# Table of calculated change in volume per atom, gap between filled and empty levels and maximum atomic spin moment for point defects in crystals that contain nitrogen

We calculated the change in volume per atom, gap between filled and empty levels and maximum atomic spin moment of 9 point defects in crystals that contain nitrogen using r2SCAN+D3(BJ)-ATM as implemented in the unnamed code, and the results are collected in the following table.

| crystal | crystal structure | defect | change in volume (%) | gap between filled and empty levels (eV) | max. spin moment of an atom (μB) |
|---|---|---|---|---|---|
| Si2N2O | Cmc2_1 | H-doped, cell of 60 atoms | 0.8 | 1.44 | 0.1 |
| AlN | wurtzite | C-doped, +2.4% biaxial strain in the (0001) plane, cell of 48 atoms | 0.1 | 1.08 | 0.4 |
| GaN | wurtzite | V-doped, cell of 48 atoms | 0.3 | 0.78 | 1.6 |
| SiN2 | Pa-3 | W-doped, cell of 48 atoms | 2.9 | 0.73 | 1.1 |
| CsCSN | Pnma | 25% Sb | 6.0 | 0.44 | 0.1 |
| CN | Pnnm | Ga-doped, cell of 64 atoms | 3.4 | 0.15 | 0.2 |
| Si3N4 | P31c | Au-doped, cell of 28 atoms | 3.2 | 0.04 | 0.4 |
| CuBC4N4 | P-43m | Cd-doped, cell of 40 atoms | 4.1 | 0.00 | 0.0 |
| ScGa2N3 | P6_3mc | 25% Cd | 6.0 | 0.00 | 0.7 |

Averaged over the 3 crystals that contain carbon, the gap between filled and empty levels is 0.20 eV, compared with 0.68 eV for the others. Across the table, the change in volume per atom generally runs opposite to the gap between filled and empty levels: where the gap between filled and empty levels is larger, the change in volume per atom is usually smaller. For CsCSN with 25% Sb and Au-doped Si3N4 the tendency does not hold. With 0.44 eV, the gap between filled and empty levels of CsCSN with 25% Sb is larger than the 0.04 eV of Au-doped Si3N4, yet its change in volume per atom, 6.0 %, is larger than 3.2 %.